### Crystals that contain sodium: effective electron mass and minimum direct gap

We calculated the effective electron mass and minimum direct gap of 12 crystals that contain sodium with WC, using SIESTA, and list them in the table. Only the mean atomic mass is not a calculated result. It is obtained from the formula.

```
crystal	structure	mean atomic mass (u)	electron mass (mₑ)	minimum direct gap (eV)
Na2Te	antifluorite	58	0.218	2.097
NaLiTa2O6	R3	49	2.362	4.566
NaSn2BiO6	P4/mmm	57	0.346	2.068
Na2SO4	Fddd	20	0.513	5.054
NaRhO2	R-3m	39	0.857	1.349
Na2SnCl6	Fm-3m	42	0.366	1.786
KNaHI	P4mm	47	0.377	3.701
Na6S5O	P3	26	0.391	1.115
KNaO	half-Heusler	26	0.362	2.155
NaLaGe2O6	I-42m	40	0.348	1.069
NaCu3O2	R-3m	41	2.383	1.199
Na3BrCl2	Immm	37	0.361	4.516
```

In this table, the effective electron mass and the minimum direct gap show no clear relation to each other. The comparison of KNaO with Na3BrCl2 shows that a similar effective electron mass (0.362 mₑ and 0.361 mₑ) does not imply a similar minimum direct gap (2.155 eV and 4.516 eV).